For 10 crystals of two elements, rVV10 calculations in the unnamed plane-wave code yield the band gap and volume per atom shown in the table.

```
crystal  structure  band gap (eV)  volume per atom (Å³)
LiAu     CsCl type            0.0                  15.6
AuF2          Pbca            0.0                  15.8
SiS2      P4_2/nmc            1.6                  21.2
ZrSe2     P4_2/nmc            0.4                  24.9
GaSe          C2/m            0.7                  25.6
WTe2          Pnma            0.0                  27.1
CrBr2         C2/m            0.3                  27.1
CoI2          C2/m            0.0                  28.4
TeSe            C2            0.3                  31.0
FeI2          C2/m            0.0                  31.4
```

The band gap gives no useful indication of the volume per atom here. FeI2 has the largest volume per atom in the table, at 31.4 Å³, and LiAu the smallest, at 15.6 Å³.